**Crystals that contain indium: density of states near the Fermi level and Fermi velocity**

The table lists the density of states near the Fermi level and Fermi velocity of 9 crystals that contain indium, calculated with HSE06 in VASP. The geometries come from an earlier relaxation with r2SCAN. The mean atomic mass requires no calculation beyond the formula.

\begin{tabular}{lrrrr}
\hline
crystal & structure & mean atomic mass (u) & DOS within 0.2 eV of the Fermi level (states/eV per atom) & mean Fermi velocity (×10⁵ m/s) \\
\hline
V2In & I4/mmm & 72.23 & 0.40 & 6.2 \\
InPd3 & Cu3Au type & 108.52 & 0.42 & 6.5 \\
In2TeSe & R-3m & 109.05 & 0.45 & 8.4 \\
InNiSb & half-Heusler & 98.42 & 0.27 & 9.3 \\
InNiBi & half-Heusler & 127.50 & 0.32 & 9.9 \\
InCuPd2 & Heusler & 97.80 & 0.32 & 10.2 \\
InTe & rock salt & 121.21 & 0.44 & 10.5 \\
InSb & C2/m & 118.29 & 0.45 & 12.8 \\
InAu3 & Cu3Au type & 176.43 & 0.26 & 14.9 \\
\hline
\end{tabular}

The Fermi velocity ranges from 6.2 ×10⁵ m/s for V2In to 14.9 ×10⁵ m/s for InAu3. In most cases, a crystal whose Fermi velocity is higher also has a higher mean atomic mass. InCuPd2 and In2TeSe run against this tendency. InCuPd2 has the higher Fermi velocity, 10.2 ×10⁵ m/s against 8.4 ×10⁵ m/s, but its mean atomic mass, 97.80 u, is lower than the 109.05 u of In2TeSe. Another counterexample: the Fermi velocity is higher for InSb (12.8 ×10⁵ m/s) than for InNiBi (9.9 ×10⁵ m/s), whereas the mean atomic mass is lower for InSb (118.29 u) than for InNiBi (127.50 u).